### Calculated maximum atomic spin moment and gap between filled and empty levels of niobium vacancies

Listed below are 10 niobium vacancies with their maximum atomic spin moment and gap between filled and empty levels, calculated in VASP 6.6.1 at the PBE level.

| crystal | crystal structure | defect | max. spin moment of an atom (μB) | gap between filled and empty levels (eV) |
|---|---|---|---|---|
| LaYNb2O8 | C2 | Nb vacancy (site 1 of 2), cell of 23 atoms | 0.8 | 0.00 |
| K3TaNb2O9 | P4mm | Nb vacancy (site 1 of 2), cell of 29 atoms | 0.6 | 0.00 |
| NbBO4 | I4_1/amd | Nb vacancy, cell of 35 atoms | 0.5 | 0.00 |
| NbCu3Se3S | R3m | Nb vacancy, cell of 31 atoms | 0.1 | 0.00 |
| La3NbO7 | Cmcm | Nb vacancy, cell of 43 atoms | 0.6 | 0.00 |
| Na2TaNbO6 | R3 | Nb vacancy, cell of 39 atoms | 0.7 | 0.06 |
| Li2NbSbO6 | R3 | Nb vacancy, cell of 39 atoms | 0.6 | 0.18 |
| YNbO4 | P2_1 | Nb vacancy, cell of 23 atoms | 0.5 | 0.46 |
| NaLiNb2O6 | R3 | Nb vacancy (3-fold site), cell of 39 atoms | 0.6 | 0.60 |
| TaNbO5 | C2/m | Nb vacancy, cell of 27 atoms | 0.3 | 1.08 |

Ordering the crystals by gap between filled and empty levels gives no recognisable order in the maximum atomic spin moment.